### Data brief: volume per atom and density of crystals of two elements

The table lists the volume per atom and density of 10 crystals of two elements, calculated with BLYP in VASP 6.6.1. The mean atomic mass is fixed by the formula and does not depend on the calculations.

| crystal | structure | volume per atom (Å³) | density (g/cm³) | mean atomic mass (u) |
|---|---|---|---|---|
| AlCl | rock salt | 31.59 | 1.6 | 31.2 |
| CaCl2 | rutile | 30.28 | 2.0 | 37.0 |
| CO2 | I-42d | 8.08 | 3.0 | 14.7 |
| MgO2 | Pa-3 | 9.93 | 3.1 | 18.8 |
| GaGe | zinc blende | 26.35 | 4.5 | 71.2 |
| InAs | zinc blende | 31.56 | 5.0 | 94.9 |
| Cu2O | Pn-3m | 13.98 | 5.7 | 47.7 |
| WGe | rock salt | 18.08 | 11.8 | 128.2 |
| WC | Cmmm | 12.76 | 12.7 | 97.9 |
| PtRh | rock salt | 18.33 | 13.5 | 149.0 |

As a tendency, a higher mean atomic mass goes with a higher density. Compare AlCl with CO2: the mean atomic mass is 31.2 u against 14.7 u, so higher for AlCl, while the density of AlCl is lower, 1.6 g/cm³ against 3.0 g/cm³.

The larger volume per atom of AlCl (31.59 Å³, against 8.08 Å³ for CO2) fully accounts for its lower density, even though its atoms are heavier. Density is simply mean atomic mass over volume per atom. Values of density range from 1.6 g/cm³ for AlCl to 13.5 g/cm³ for PtRh.